The table lists the maximum shift of a host atom, gap between filled and empty levels, defect formation energy and outward shift of the neighbours of 15 point defects in crystals that contain oxygen. All values were calculated with PBEsol in VASP 6.6.1.

```
crystal,crystal structure,defect,max. shift of a host atom (Å),gap between filled and empty levels (eV),defect formation energy (eV),mean outward shift of neighbours (Å)
WO3,P-42_1m,"W vacancy, cell of 31 atoms",2.320,0.070,12.7,-0.34
BaTi2PbO6,P4mm,"Ti vacancy, cell of 29 atoms",1.288,0.532,12.6,0.24
SnSiO4,Cmmm,"O vacancy (4-fold site), cell of 23 atoms",0.830,2.251,3.7,-0.22
LiNbO3,R3c,"Nb vacancy, cell of 39 atoms",0.639,0.000,17.5,0.31
Ta2O5,Pbam,"O vacancy (site 3 of 3), cell of 27 atoms",0.480,0.925,6.4,-0.23
MnAl2O4,spinel,"Al vacancy, cell of 27 atoms",0.343,0.000,6.9,0.24
MgZn3O4,P3m1,"O vacancy (site 4 of 8), cell of 47 atoms",0.310,0.551,5.4,-0.09
Ba5SrO6,C2/m,"Ba vacancy (site 1 of 3), cell of 23 atoms",0.290,0.000,6.6,0.25
InCuO2,R-3m,"In vacancy, cell of 27 atoms",0.255,0.000,5.6,0.25
Ca6GeSnO2,Fm-3m,"Ca vacancy, cell of 29 atoms",0.250,0.000,2.3,0.13
LiTa2AgO6,R3,"Ag-on-Li antisite, cell of 40 atoms",0.168,1.876,3.7,0.11
ZnCdSn2O6,R3,"Zn vacancy, cell of 39 atoms",0.152,0.000,6.2,0.12
In2CdO4,spinel,"Cd vacancy, cell of 27 atoms",0.116,0.000,5.8,0.11
AlGaO3,R3c,"Al-on-Ga antisite, cell of 40 atoms",0.068,3.993,-2.9,-0.05
MgTaNbO6,P4_2nm,"Ta-on-Nb antisite, cell of 36 atoms",0.006,2.564,-0.6,0.00
```

The outward shift of the neighbours and the gap between filled and empty levels tend to move in opposite directions. A larger outward shift of the neighbours usually goes with a smaller gap between filled and empty levels. An exception is the Ta-on-Nb antisite in MgTaNbO6. Its outward shift of the neighbours of 0.00 Å is larger than the −0.34 Å of the W vacancy in WO3. Its gap between filled and empty levels of 2.564 eV is larger than the 0.070 eV of the W vacancy in WO3. This is not the only exception. For the Ti vacancy in BaTi2PbO6 and the Cd vacancy in In2CdO4, the outward shift of the neighbours is 0.24 Å and 0.11 Å, so the Ti vacancy in BaTi2PbO6 has the larger outward shift of the neighbours. The gap between filled and empty levels is 0.532 eV for the Ti vacancy in BaTi2PbO6 and 0.000 eV for the Cd vacancy in In2CdO4, so the gap between filled and empty levels of the Ti vacancy in BaTi2PbO6 is larger. We can split the table in two. The 3 crystals that contain tantalum average 1.788 eV in gap between filled and empty levels. The others average 0.616 eV. All defects are neutral, and their energies refer to exchange of atoms with the pure elements.